The 9 crystals of space group Pmm2 in the table were treated with PET-OMAD-S in UPET 0.3.1, and their mean nearest-neighbour distance and density are given as calculated. The mean atomic mass is independent of the calculations, being determined by the formula.

| crystal | mean nearest-neighbour distance (Å) | mean atomic mass (u) | density (g/cm³) |
|---|---|---|---|
| TiGeSnC | 2.193 | 63 | 5.48 |
| YAl3Ga2N6 | 2.048 | 33 | 5.56 |
| Ti2NbMoSi4 | 2.596 | 50 | 5.62 |
| CuAg2SbSe4 | 2.473 | 90 | 5.93 |
| ZnCdHg2Se2S2 | 2.471 | 100 | 6.62 |
| NbVN2 | 2.112 | 43 | 7.46 |
| GaCu6Sn | 2.564 | 71 | 9.16 |
| PtRu3 | 2.654 | 125 | 15.09 |
| AgPtW2 | 2.719 | 168 | 18.06 |

Ordered by mean nearest-neighbour distance, the crystals fall roughly into the same order of mean atomic mass. Ti2NbMoSi4 is an exception: its mean nearest-neighbour distance is larger than that of ZnCdHg2Se2S2 (2.596 Å against 2.471 Å), yet its mean atomic mass is lower (50 u against 100 u). The smallest mean nearest-neighbour distance, 2.048 Å, belongs to YAl3Ga2N6, and the largest, 2.719 Å, to AgPtW2.